### Calculated degree of spin polarisation near the Fermi level and density of states near the Fermi level of crystals of space group P4/mmm

For this exercise I calculated the degree of spin polarisation near the Fermi level and density of states near the Fermi level of 16 crystals of space group P4/mmm with LAK, running VASP, and collected the results in the table below. For the structures themselves I relied on a prior relaxation with PBEsol. The formula alone fixes the mean atomic mass, so this column does not depend on the calculations.

| crystal | degree of spin polarisation (%) | mean atomic mass (u) | DOS within 0.2 eV of the Fermi level (states/eV per atom) |
|---|---|---|---|
| Ni5Pd2Pt | 75.9 | 88 | 1.0 |
| Fe2CoNi | 71.1 | 57 | 0.9 |
| Mn2Co5Pt | 54.1 | 75 | 0.7 |
| Ca2CoAg | 64.7 | 62 | 0.6 |
| VCrCN | 8.7 | 32 | 0.5 |
| MnFePt6 | 10.4 | 160 | 0.4 |
| LaMnGa2 | 16.9 | 83 | 0.4 |
| Mn2Ni5Pt | 27.5 | 75 | 0.4 |
| In2CoCu | 45.9 | 88 | 0.4 |
| TiCrCN | 41.3 | 31 | 0.3 |
| Ir2Pb2O5 | 66.7 | 98 | 0.3 |
| La2HfMnO6 | 9.0 | 61 | 0.3 |
| HfVN2 | 26.9 | 64 | 0.3 |
| HfVCu2O4 | 21.9 | 53 | 0.2 |
| MgFeO2 | 56.4 | 28 | 0.2 |
| Sr2TiRuO6 | 98.5 | 42 | 0.1 |

The degree of spin polarisation near the Fermi level ranges from 8.7 % for VCrCN up to 98.5 % for Sr2TiRuO6. I find no clear connection between degree of spin polarisation near the Fermi level and density of states near the Fermi level among these crystals. A mean degree of spin polarisation near the Fermi level of 19.2 % holds for the 3 crystals that contain vanadium, and one of 49.1 % for all others.